The values below are density, maximum zone-centre phonon frequency without LO shift and mean nearest-neighbour distance of 15 crystals of space group R3, computed with PET-OMAD-S as implemented in UPET 0.3.1. The mean atomic mass requires no calculation beyond the formula itself.

```
crystal      mean atomic mass (u)  density (g/cm³)  max. phonon at Γ, no LO shift (cm⁻¹)  mean nearest-neighbour distance (Å)
Na2ZrMoO6                   32.91            4.511                                876.45                               2.0189
Zn2Ge2N3Cl3                 42.44            4.887                                712.90                               2.0643
Hg2Ge2N3Cl3                 69.48            6.806                                721.39                               2.1326
Li2HfMoO6                   38.43            6.059                                857.49                               1.9357
Ga6SbAs4P                   72.56            5.219                                339.11                               2.4290
SrSnSb                     109.36            5.264                                170.06                               3.0252
InAu4Sn                    170.23           14.520                                179.57                               2.8002
InAu4Bi                    185.28           15.313                                172.80                               2.8496
SrSiSb                      79.16            4.502                                398.56                               2.7671
Si3Ge3N8                    29.59            4.708                                894.01                               1.7662
LiTa2HO6                    46.58            8.122                               1254.67                               1.7519
Al4NiPt3                    93.98           11.241                                362.84                               2.5084
Al2Ga3InN6                  38.50            5.477                                714.62                               1.9307
SrGeSb                      94.00            5.173                                221.18                               2.8397
TiAg2WO6                    54.34            7.904                                871.12                               1.9576
```

The maximum zone-centre phonon frequency without LO shift ranges from 170.06 cm⁻¹ for SrSnSb to 1254.67 cm⁻¹ for LiTa2HO6. As a tendency, maximum zone-centre phonon frequency without LO shift and mean nearest-neighbour distance move in opposite directions across these crystals. Na2ZrMoO6 has a higher maximum zone-centre phonon frequency without LO shift than Al2Ga3InN6 (876.45 cm⁻¹ against 714.62 cm⁻¹), yet its mean nearest-neighbour distance is larger: 2.0189 Å against 1.9307 Å.